# Substitution energy, change in volume per atom and density of states near the Fermi level of silicon-doped crystals

The following table brings together 9 silicon-doped crystals, with substitution energy, change in volume per atom and density of states near the Fermi level for each, as calculated with r2SCAN in the unnamed program.

```
crystal    crystal structure                      defect  substitution energy (eV)  change in volume (%)  DOS within 0.4 eV of the Fermi level (states/eV per atom)
GaB2Sb2As               P3m1  Si-doped, cell of 24 atoms                      −0.3                 4.030                                                       0.15
Sc6In2O                Fm-3m  Si-doped, cell of 36 atoms                       0.1                −1.479                                                       1.01
AlCo               CsCl type  Si-doped, cell of 32 atoms                       0.2                −0.658                                                       0.52
Al2CuO4               spinel  Si-doped, cell of 28 atoms                       0.4                 0.318                                                       0.25
Mn3Al10             P6_3/mmc  Si-doped, cell of 26 atoms                       0.6                −0.503                                                       0.39
Al                       fcc  Si-doped, cell of 36 atoms                       0.6                −0.396                                                       0.35
SrCu2Sb2                Cmme  Si-doped, cell of 30 atoms                       0.6                −1.779                                                       0.29
YC2                   I4/mmm  Si-doped, cell of 24 atoms                       2.0                 2.537                                                       0.26
Ba6Bi3O2              I4/mmm  Si-doped, cell of 33 atoms                       2.4                −1.083                                                       0.65
```

Of all the crystals listed, Si-doped GaB2Sb2As has the largest change in volume per atom, namely 4.030 %, and Si-doped SrCu2Sb2 the smallest, namely −1.779 %. There is a general trend linking the two properties. Crystals whose density of states near the Fermi level is higher mostly have a change in volume per atom that is smaller. The comparison between Si-doped AlCo and Si-doped SrCu2Sb2 breaks the pattern. The density of states near the Fermi level is 0.52 states/eV per atom for Si-doped AlCo and 0.29 states/eV per atom for Si-doped SrCu2Sb2, but the change in volume per atom of Si-doped AlCo, −0.658 %, is larger than the −1.779 % found for Si-doped SrCu2Sb2. Here the defects carry no charge, and their energies are calculated for exchange of atoms with the pure elements.